**Results for crystals that contain lithium: band gap, volume per atom and formation energy**

For 9 crystals that contain lithium, the band gap, volume per atom and formation energy were calculated with rSCAN using GPAW 26.7.0 and are given below. The mean atomic mass requires no calculation, as the formula determines it.

| crystal | band gap (eV) | volume per atom (Å³) | mean atomic mass (u) | formation energy (eV/atom) |
|---|---|---|---|---|
| CsLiSe (P4/nmm) | 2.8 | 29.3 | 73 | −1.3473 |
| Li2GeS3 (Cmc2_1) | 2.8 | 20.5 | 30 | −1.0450 |
| NaLiS (half-Heusler) | 3.7 | 19.7 | 21 | −1.3216 |
| LiCuSb (P6_3mc) | 0.0 | 18.1 | 64 | −0.3000 |
| LiAlSi (half-Heusler) | 0.3 | 17.3 | 21 | −0.2651 |
| Li2S (antifluorite) | 3.9 | 15.5 | 15 | −1.5141 |
| Li6AsClO5 (F-43m) | 4.6 | 11.5 | 18 | −2.0072 |
| LiF (rock salt) | 10.1 | 8.1 | 13 | −3.1537 |
| LiH (rock salt) | 3.5 | 8.0 | 4 | −0.4691 |

LiAlSi has the highest formation energy in the table at −0.2651 eV/atom, while LiF has the lowest at −3.1537 eV/atom. Crystals with a larger band gap tend to have a lower formation energy. Compared with CsLiSe, LiH has a larger band gap, 3.5 eV against 2.8 eV, and nevertheless a higher formation energy, −0.4691 eV/atom against −1.3473 eV/atom.